The work function, net spin moment per atom, surface energy and density of states near the Fermi level of 9 films that contain manganese are listed below. They were computed with SIESTA, using PBEsol.

<table>
<tr><th>crystal</th><th>crystal structure</th><th>film</th><th>work function (eV)</th><th>net moment per atom (μB)</th><th>surface energy (J/m²)</th><th>DOS within 0.2 eV of the Fermi level (states/eV per atom)</th></tr>
<tr><td>MnBi(10-10)</td><td>NiAs type</td><td>14.6 Å</td><td>4.3</td><td>1.7</td><td>0.92</td><td>0.51</td></tr>
<tr><td>NbMnAs2(11-20)</td><td>P-3m1</td><td>5.1 Å</td><td>4.5</td><td>0.9</td><td>1.64</td><td>0.58</td></tr>
<tr><td>MnAlNi2(110)</td><td>Heusler</td><td>8.1 Å</td><td>4.5</td><td>1.0</td><td>2.28</td><td>0.64</td></tr>
<tr><td>LaMnSi(100)</td><td>P4/nmm</td><td>4.0 Å</td><td>2.4</td><td>0.6</td><td>1.60</td><td>0.68</td></tr>
<tr><td>MnCoGe(11-20)</td><td>P6_3/mmc</td><td>6.0 Å</td><td>4.6</td><td>1.2</td><td>2.09</td><td>0.93</td></tr>
<tr><td>MnGaCo2(110)</td><td>Heusler</td><td>6.0 Å</td><td>4.6</td><td>1.1</td><td>2.68</td><td>0.97</td></tr>
<tr><td>MnFe5(100)</td><td>P2/m</td><td>4.8 Å</td><td>3.8</td><td>1.9</td><td>3.38</td><td>0.99</td></tr>
<tr><td>TiMnSi2(100)</td><td>Pmn2_1</td><td>3.8 Å</td><td>4.4</td><td>0.5</td><td>2.15</td><td>1.00</td></tr>
<tr><td>MnFe3(110)</td><td>P4/mmm</td><td>7.8 Å</td><td>4.7</td><td>2.0</td><td>3.31</td><td>1.15</td></tr>
</table>

At the top of the range in surface energy stands MnFe5(100), with 3.38 J/m². At the bottom stands MnBi(10-10), with 0.92 J/m². The table shows a link between the two properties. A higher density of states near the Fermi level mostly comes with a higher surface energy. The tendency fails for MnCoGe(11-20) and MnAlNi2(110). Of the two, MnCoGe(11-20) has the higher density of states near the Fermi level, with 0.93 states/eV per atom against 0.64 states/eV per atom. But the surface energy of MnCoGe(11-20) is lower: 2.09 J/m² against 2.28 J/m². TiMnSi2(100) is another exception. Its density of states near the Fermi level is higher than that of MnGaCo2(110), at 1.00 states/eV per atom against 0.97 states/eV per atom. Yet its surface energy is lower, at 2.15 J/m² against 2.68 J/m². MnFe5(100) and TiMnSi2(100) are close in density of states near the Fermi level (0.99 states/eV per atom, 1.00 states/eV per atom). They differ clearly in surface energy (3.38 J/m², 2.15 J/m²).